### Table of shear modulus, formation energy and longitudinal speed of sound for crystals of space group Imma

The values in the following table are the shear modulus, formation energy and longitudinal speed of sound of 9 crystals of space group Imma. I obtained them from PET-OMat-S calculations carried out in UPET.

```
crystal  shear modulus (GPa)  formation energy (eV/atom)  longitudinal speed of sound (km/s)
NbCoCu                    77                      0.0081                                5.60
ZnSiH6                    16                      0.1659                                5.22
CoIrW                    134                      0.0394                                5.15
NbCoAg                    60                      0.3628                                5.04
TiVW                      42                      0.0017                                4.83
ZnGeH6                    18                      0.2907                                4.67
ScVW                      29                      0.1113                                4.30
ZnSnH6                    18                      0.3058                                4.25
CeCoRu                    12                     −0.2602                                3.78
```

I find the highest formation energy for NbCoAg and the lowest for CeCoRu, at 0.3628 eV/atom and −0.2602 eV/atom respectively. Knowing the longitudinal speed of sound of a crystal in this table tells little about its formation energy.

In the series ZnSiH6 0.1659 eV/atom, ZnGeH6 0.2907 eV/atom, ZnSnH6 0.3058 eV/atom a single element is replaced by the next one down its group each time, and each replacement raises the formation energy. A mean formation energy of 0.2541 eV/atom for the 3 crystals that contain zinc stands against a mean of 0.0439 eV/atom for all others.